Ran 9 point defects in crystals that contain cobalt in SIESTA with revPBE. The table lists the resulting maximum atomic spin moment and density of states near the Fermi level. Note on geometry. Relaxed earlier with PBEsol, a different method.

```
crystal	crystal structure	defect	max. spin moment of an atom (μB)	DOS within 0.4 eV of the Fermi level (states/eV per atom)
Al2CoAg	P4/mmm	Al-on-Co antisite, −2.4% biaxial strain in the (001) plane, cell of 32 atoms	0.33	0.38
Co3Sn2S2	R-3m	S-on-Co antisite, cell of 28 atoms	0.51	0.51
Fe3CoNi4Pd4	Pmm2	16.7% Mn	3.27	0.79
CoO	R-3m	Ga-doped, cell of 28 atoms	2.36	0.81
Cd2Co3Ni3N2	Pmmm	25% O	1.15	0.82
FeCoNi	I4mm	Pt-doped, cell of 27 atoms	2.61	1.00
Co	Fd-3m	Ag-doped, cell of 24 atoms	1.77	1.15
TaCo2	P6_3/mmc	12.5% Fe	1.31	1.31
TiNbCo4	F-43m	Sn-doped, cell of 24 atoms	0.52	1.39
```

In this table, maximum atomic spin moment does not track density of states near the Fermi level in any visible way. The 3 crystals that contain nickel average 2.34 μB in maximum atomic spin moment. The others average 1.13 μB.